For 10 point defects in crystals that contain molybdenum, we calculated the defect formation energy, maximum shift of a host atom and gap between filled and empty levels with r2SCAN+D3(BJ), using the unnamed plane-wave code. The results are collected in the table.

```
crystal	crystal structure	defect	defect formation energy (eV)	max. shift of a host atom (Å)	gap between filled and empty levels (eV)
MoSeS	P-6m2	S vacancy, cell of 23 atoms	3.6	0.1	0.1
WMo3S8	Pmm2	S vacancy (site 4 of 4), cell of 23 atoms	3.4	0.0	0.3
W3MoS8	P-6m2	S vacancy (site 2 of 4), cell of 47 atoms	3.6	0.1	0.5
Mo2SeS3	Pm	S vacancy (site 1 of 3), cell of 35 atoms	3.4	0.1	0.6
WMo3Se8	P-6m2	Se interstitial, cell of 37 atoms	2.2	1.7	0.8
WMoSe2S2	Pm	S-on-Se antisite (site 4 of 4), cell of 24 atoms	-0.5	0.0	0.9
NbReMoS6	–	S vacancy (next to 2 Mo and 1 Nb), sheet, cell of 26 atoms	3.1	0.1	1.0
Mo2SBr2	Cmcm	O interstitial, cell of 31 atoms	0.8	1.0	1.1
WMoS4	Pm	W-on-Mo antisite, cell of 36 atoms	0.2	0.0	1.1
WMo2S6	–	S vacancy, sheet, cell of 35 atoms	3.2	0.1	1.2
```

If you compare the defect formation energy and the gap between filled and empty levels column, you will see that a higher defect formation energy mostly goes with a smaller gap between filled and empty levels. One exception is the S vacancy in WMo2S6, whose defect formation energy of 3.2 eV is higher than the -0.5 eV of the S-on-Se antisite in WMoSe2S2, whilst its gap between filled and empty levels, 1.2 eV, is larger than 0.9 eV. With 1.2 eV, the gap between filled and empty levels of the S vacancy in WMo2S6 is the largest in this table. The gap between filled and empty levels of the S vacancy in MoSeS, 0.1 eV, is the smallest. Each defect is neutral. Atoms added or removed are exchanged with the pure elements, and the energies are given on that basis.